Worked example with crystals that contain gallium: band gaps

In this example, GPAW 26.7.0 and r2SCAN+D3(BJ) were used to calculate the band gaps for 13 crystals that contain gallium, and the results are collected in the table below. One detail to keep in mind is that the crystal structures were relaxed with r2SCAN before these calculations were made. The column with the mean atomic mass is worked out from the formula and is not an output of the calculations.

```
crystal              mean atomic mass (u)  band gap (eV)
GaHg (Aem2)                        135.16            0.0
GaAgHg2Se2S2 (Fmm2)                100.10            0.4
GaInSbAs (P4mm)                     95.31            0.0
AlGa5Sb6 (C222)                     92.18            0.7
GaInSbP (P4mm)                      84.32            0.0
Al3GaSb3As (Amm2)                   73.86            0.2
GaAlAs2 (P-3m1)                     61.64            0.0
Ga3AsP2 (P-3m1)                     57.67            0.0
Ga3AsP2 (Cm)                        57.67            1.5
Ga2SeS2 (Imm2)                      56.51            1.1
AlGaAg2S4 (I-4)                     55.09            2.0
Ga2O3 (R-3c)                        37.49            3.4
Al6GaBP8 (P1)                       30.64            1.7
```

One trend stands out: when the mean atomic mass is higher, the band gap is in most cases smaller. Looking closely, AlGa5Sb6 and Ga3AsP2 (P-3m1) do not fit the pattern. The mean atomic mass is 92.18 u for AlGa5Sb6 and 57.67 u for Ga3AsP2 (P-3m1), while the band gap is 0.7 eV for AlGa5Sb6 and 0.0 eV for Ga3AsP2 (P-3m1), so the band gap of AlGa5Sb6 is larger.